We used VASP with MVS to calculate the effective electron mass, band gap and effective hole mass of 13 crystals of three elements. The table shows what came out. All crystal structures come from an earlier relaxation with r2SCAN. We did not need any calculation for the mean atomic mass, because it comes straight from the formula.

| crystal | structure | electron mass (mₑ) | band gap (eV) | mean atomic mass (u) | hole mass (mₑ) |
|---|---|---|---|---|---|
| NbRhSi | half-Heusler | 0.209 | 0.7 | 74.63 | 0.415 |
| NbRhGe | half-Heusler | 0.220 | 0.8 | 89.48 | 0.433 |
| NbRhPb | half-Heusler | 0.203 | 0.9 | 134.34 | 0.447 |
| GaAuS2 | I-42d | 0.162 | 1.1 | 82.70 | 0.497 |
| Mg2TeSe | R-3m | 0.276 | 1.5 | 63.80 | 0.387 |
| Sr3PbO4 | Pm-3m | 0.613 | 1.6 | 66.76 | 0.171 |
| MgCdO2 | I-42d | 0.286 | 1.9 | 42.18 | 1.082 |
| LuInN2 | I4_1/amd | 0.184 | 2.0 | 79.45 | 0.475 |
| YInN2 | I4_1/amd | 0.214 | 2.1 | 57.94 | 0.657 |
| ScInN2 | I4_1/amd | 0.578 | 2.3 | 46.95 | 0.585 |
| SrCaO2 | P-3m1 | 0.591 | 3.9 | 39.92 | 1.169 |
| Si5SnN8 | Pm | 0.513 | 4.1 | 26.51 | 1.185 |
| LiGaS2 | I-42d | 0.421 | 4.2 | 35.20 | 0.665 |

Crystals with a larger band gap mostly also have a larger effective hole mass. This does not hold for Sr3PbO4 and NbRhGe, though: the band gap of Sr3PbO4 is larger (1.6 eV compared with 0.8 eV), yet its effective hole mass is smaller than that of NbRhGe (0.171 mₑ compared with 0.433 mₑ). The effective hole mass ranges from 0.171 mₑ for Sr3PbO4 up to 1.185 mₑ for Si5SnN8.